Computed values: formation energy and band gap of crystals that contain potassium

Below are the formation energy and band gap of 14 crystals that contain potassium. We calculated them with PBE, using GPAW. One column is different: the mean atomic mass is taken from the formula, not from the calculations.

| crystal | mean atomic mass (u) | formation energy (eV/atom) | band gap (eV) |
|---|---|---|---|
| K2SiF6 (Fm-3m) | 24.5 | -3.11 | 7.19 |
| K6CdCl8 (Fm-3m) | 42.0 | -1.84 | 4.09 |
| KCaI3 (P4/mbm) | 92.0 | -1.68 | 3.64 |
| RbKH2 (R-3m) | 31.6 | -0.18 | 3.11 |
| KNaH2Se2 (Pm) | 37.0 | -0.62 | 2.28 |
| KLaTi2O6 (Amm2) | 37.0 | -3.03 | 2.14 |
| KHfPBr2 (P-6m2) | 81.7 | -1.22 | 0.52 |
| KNaGe7 (P3m1) | 63.4 | 0.04 | 0.00 |
| K3NaAg8 (P3m1) | 83.6 | -0.03 | 0.00 |
| K2FeCoSe4 (C2) | 63.6 | -0.67 | 0.00 |
| KB2C6 (Amm2) | 14.8 | -0.08 | 0.00 |
| KAu4Ge2 (I4/mcm) | 138.9 | -0.13 | 0.00 |
| KAu4Sn2 (I4/mcm) | 152.1 | -0.26 | 0.00 |
| KIn2TlC2 (P-6m2) | 82.9 | 0.81 | 0.00 |

Compare the formation energy with the band gap. In most cases the crystal whose formation energy is higher has the smaller band gap. RbKH2 is an exception. Its formation energy is higher than that of KHfPBr2 (-0.18 eV/atom against -1.22 eV/atom). Yet its band gap is larger: 3.11 eV against 0.52 eV. Of all the crystals here, KIn2TlC2 has the highest formation energy: 0.81 eV/atom. At the other end sits K2SiF6, with -3.11 eV/atom. Band gaps from PBE are usually smaller than measured ones.